## Point defects in crystals that contain nitrogen: density of states near the Fermi level and distance to the site's neighbours

The following table contains the density of states near the Fermi level and distance to the site's neighbours of 7 point defects in crystals that contain nitrogen. All values are calculated, using PBEsol in VASP 6.6.1.

```
crystal	crystal structure	defect	DOS within 0.4 eV of the Fermi level (states/eV per atom)	mean distance to neighbours (Å)
MoN	P6_3mc	V-doped, cell of 32 atoms	0.4	2.112
ZrTiN2	R-3m	W-doped, cell of 28 atoms	0.4	2.217
Zr2N	rutile	12.5% O	0.5	2.268
TiMoN2	P-6m2	11.1% Sb	0.3	2.273
Zr5CN4	R-3m	5% Hf	0.3	2.282
InN	rock salt	S-doped, cell of 32 atoms	0.1	2.521
Nb2PN	P6_3/mmc	12.5% Se	0.5	2.671
```

The distance to the site's neighbours and the density of states near the Fermi level do not appear to be related in any clear way here. Zr2N with 12.5% O and TiMoN2 with 11.1% Sb have nearly the same distance to the site's neighbours (2.268 Å and 2.273 Å) but clearly different values of the density of states near the Fermi level (0.5 states/eV per atom and 0.3 states/eV per atom). The distance to the site's neighbours ranges from 2.112 Å for V-doped MoN to 2.671 Å for Nb2PN with 12.5% Se.